The table summarizes the mean nearest-neighbour distance and surface energy computed for 16 films with (101) faces, using the PBE method as implemented in VASP.

```
crystal        crystal structure    film  mean nearest-neighbour distance (Å)  surface energy (J/m²)
CoSn2(101)                I4/mcm  10.4 Å                                2.638                    0.7
TiMo5(101)                P4/mmm   9.0 Å                                2.623                    3.0
Sn(101)                 I4_1/amd  14.2 Å                                2.992                    0.4
Ni2Pd(101)                I4/mmm  10.3 Å                                2.462                    1.8
Zr2Ni(101)                I4/mcm  10.2 Å                                2.641                    1.7
PdPt(101)                 P4/mmm   4.6 Å                                2.714                    1.5
Sc2Co(101)                I4/mcm   8.4 Å                                2.562                    1.3
La2InNi2(101)             P4/mbm   5.2 Å                                2.554                    0.9
LaMn2Ge2(101)             I4/mmm  11.4 Å                                2.562                    1.3
GdFe2Sb2(101)             I4/mmm   3.8 Å                                2.611                    0.8
Mg2Zn(101)                I4/mmm  15.5 Å                                2.854                    0.8
In2Ni(101)                I4/mcm   8.4 Å                                2.643                    0.7
ZnIn2(101)                I4/mcm  10.9 Å                                2.875                    0.5
Ta2Ni(101)                I4/mcm   7.7 Å                                2.535                    2.7
La2InCu2(101)             P4/mbm   5.3 Å                                2.740                    0.9
NiRu(101)                 P4/mmm  17.0 Å                                2.544                    2.0
```

Crystals with a larger mean nearest-neighbour distance tend to show a lower surface energy. This tendency is not followed by PdPt(101) and GdFe2Sb2(101). Although the mean nearest-neighbour distance of PdPt(101) is larger (2.714 Å against 2.611 Å), its surface energy of 1.5 J/m² is higher than the 0.8 J/m² of GdFe2Sb2(101). The trend is also broken by Zr2Ni(101) and La2InNi2(101), since the mean nearest-neighbour distance of Zr2Ni(101) (2.641 Å) is larger than that of La2InNi2(101) (2.554 Å), while the surface energy of Zr2Ni(101) (1.7 J/m²) is higher than that of La2InNi2(101) (0.9 J/m²). The highest surface energy is found for TiMo5(101) (3.0 J/m²), the lowest for Sn(101) (0.4 J/m²). The mean surface energy is 0.8 J/m² for the 4 members that contain indium and 1.5 J/m² for the remainder of the set.